For each of 11 point defects in crystals that contain silicon, the density of states near the Fermi level and defect formation energy were calculated with r2SCAN using VASP and are given in the table below.

| crystal | crystal structure | defect | DOS within 0.4 eV of the Fermi level (states/eV per atom) | defect formation energy (eV) |
|---|---|---|---|---|
| ThSi | P6_3/mmc | Th vacancy, cell of 31 atoms | 0.758 | 5.018 |
| YIr2Si2 | I4/mmm | Y vacancy, cell of 24 atoms | 0.312 | 4.442 |
| Pt2SiGe | Pmc2_1 | Ge interstitial, cell of 33 atoms | 0.263 | 4.115 |
| Pt3IrSi4 | Pm | Si-on-Pt antisite (site 3 of 3), cell of 32 atoms | 0.233 | 3.374 |
| ThGaSi | I-4m2 | Th vacancy (next to 4 Ga and 8 Si), cell of 29 atoms | 0.553 | 3.355 |
| Co3NiSi8 | Pm-3m | Co vacancy, cell of 23 atoms | 0.248 | 2.836 |
| Si4GeC2 | R3m | Si vacancy (site 7 of 8), cell of 41 atoms | 0.149 | 2.039 |
| Nb10Si6C | P-31m | Si-on-Nb antisite (site 1 of 3), cell of 34 atoms | 0.434 | 1.847 |
| W4Si7Ge | Amm2 | H interstitial, cell of 37 atoms | 0.131 | 1.568 |
| Si3C | Imm2 | C vacancy, cell of 39 atoms | 0.097 | 1.230 |
| Si4GeSn3 | P3m1 | Ge-on-Si antisite (site 3 of 4), cell of 32 atoms | 0.036 | -0.118 |

- As a rule, the density of states near the Fermi level is higher for the crystals whose defect formation energy is higher.
- The Si-on-Pt antisite in Pt3IrSi4 departs from the tendency relative to the Si-on-Nb antisite in Nb10Si6C: a higher defect formation energy (3.374 eV against 1.847 eV) with a lower density of states near the Fermi level (0.233 states/eV per atom against 0.434 states/eV per atom).
- The Y vacancy in YIr2Si2 also runs against the tendency. Its defect formation energy is higher than that of the Th vacancy in ThGaSi (4.442 eV against 3.355 eV), yet its density of states near the Fermi level is lower than that of the Th vacancy in ThGaSi (0.312 states/eV per atom against 0.553 states/eV per atom).
- For the 4 crystals that contain germanium, the mean density of states near the Fermi level is 0.145 states/eV per atom, compared with 0.376 states/eV per atom for the others.
- The density of states near the Fermi level ranges from 0.036 states/eV per atom for the Ge-on-Si antisite in Si4GeSn3 to 0.758 states/eV per atom for the Th vacancy in ThSi.

The energies given are for neutral defects. Atoms added or removed are exchanged with the pure elements.